In the following table, 9 films with (11-20) faces are compared by their ionisation energy, band gap and electron affinity, as calculated with PBE in Quantum ESPRESSO. The crystal structures were relaxed beforehand with r2SCAN.

| crystal | crystal structure | film | ionisation energy (eV) | band gap (eV) | electron affinity (eV) |
|---|---|---|---|---|---|
| CsAsF6(11-20) | R-3 | 11.1 Å | 9.17 | 5.690 | 3.48 |
| NaBiF4(11-20) | R-3m | 4.0 Å | 6.73 | 4.455 | 2.28 |
| CdHgSeS(11-20) | R3m | 8.5 Å | 5.62 | 1.028 | 4.59 |
| ZnSiN2(11-20) | P3m1 | 9.1 Å | 5.04 | 1.097 | 3.94 |
| AlTlAsP(11-20) | P3m1 | 12.3 Å | 4.80 | 0.544 | 4.25 |
| MgZnO2(11-20) | P-6m2 | 7.0 Å | 4.76 | 1.385 | 3.38 |
| LaCuO2(11-20) | R-3m | 3.8 Å | 4.06 | 2.328 | 1.73 |
| NaLaO2(11-20) | R-3m | 7.2 Å | 3.71 | 2.378 | 1.33 |
| Cs2O(11-20) | R-3m | 4.1 Å | 2.06 | 0.760 | 1.30 |

At 4.59 eV, CdHgSeS(11-20) has the largest electron affinity in the table, and Cs2O(11-20), at 1.30 eV, has the smallest. As a rule, though with some exceptions, the electron affinity is larger for crystals whose ionisation energy is higher. The tendency does not hold for NaBiF4(11-20) and AlTlAsP(11-20): NaBiF4(11-20) has the higher ionisation energy of the two, 6.73 eV against 4.80 eV, but its electron affinity, 2.28 eV, is smaller than that of AlTlAsP(11-20), 4.25 eV. Similarly, CsAsF6(11-20) has a higher ionisation energy than CdHgSeS(11-20) (9.17 eV and 5.62 eV, respectively), whereas its electron affinity is smaller, at 3.48 eV against 4.59 eV for CdHgSeS(11-20). A mean electron affinity of 1.94 eV is found for the 4 crystals that contain oxygen, against 3.71 eV for all others in the table.